The table holds calculated ionisation energy, surface energy and band gap. It covers 11 films that contain oxygen. The calculations used PBEsol in GPAW 26.7.0.

```json
[
  {"crystal": "GeSnO4(010)", "crystal structure": "P2_1/c", "film": "7.4 Å", "ionisation energy (eV)": 7.461, "surface energy (J/m²)": 1.55, "band gap (eV)": 1.073},
  {"crystal": "ZrO2(100)", "crystal structure": "Pca2_1", "film": "5.3 Å", "ionisation energy (eV)": 7.367, "surface energy (J/m²)": 1.29, "band gap (eV)": 3.721},
  {"crystal": "Ga2O3(100)", "crystal structure": "C2/m", "film": "17.9 Å", "ionisation energy (eV)": 7.226, "surface energy (J/m²)": 0.72, "band gap (eV)": 2.130},
  {"crystal": "ZrTiO4(100)", "crystal structure": "C2/m", "film": "18.2 Å", "ionisation energy (eV)": 7.088, "surface energy (J/m²)": 0.94, "band gap (eV)": 3.324},
  {"crystal": "Ag2SO4(010)", "crystal structure": "Fddd", "film": "14.2 Å", "ionisation energy (eV)": 6.074, "surface energy (J/m²)": 0.24, "band gap (eV)": 1.173},
  {"crystal": "HfTiO4(001)", "crystal structure": "P2/c", "film": "10.1 Å", "ionisation energy (eV)": 6.060, "surface energy (J/m²)": 1.19, "band gap (eV)": 2.204},
  {"crystal": "ZnO(110)", "crystal structure": "zinc blende", "film": "8.1 Å", "ionisation energy (eV)": 5.994, "surface energy (J/m²)": 1.06, "band gap (eV)": 1.214},
  {"crystal": "MgZn2CdO4(11-20)", "crystal structure": "P3m1", "film": "8.3 Å", "ionisation energy (eV)": 5.855, "surface energy (J/m²)": 0.97, "band gap (eV)": 1.298},
  {"crystal": "Y2ScAlO6(11-20)", "crystal structure": "P-6m2", "film": "5.3 Å", "ionisation energy (eV)": 4.878, "surface energy (J/m²)": 1.28, "band gap (eV)": 2.971},
  {"crystal": "Sr2TiO4(001)", "crystal structure": "I4/mmm", "film": "12.5 Å", "ionisation energy (eV)": 4.121, "surface energy (J/m²)": 0.72, "band gap (eV)": 2.034},
  {"crystal": "LaCuO2(11-20)", "crystal structure": "R-3m", "film": "5.7 Å", "ionisation energy (eV)": 3.310, "surface energy (J/m²)": 0.83, "band gap (eV)": 1.743}
]
```

Sorting by surface energy gives no clear order in the band gap. Of all entries, ZrO2(100) has the largest band gap: 3.721 eV. At the other end is GeSnO4(010), with 1.073 eV.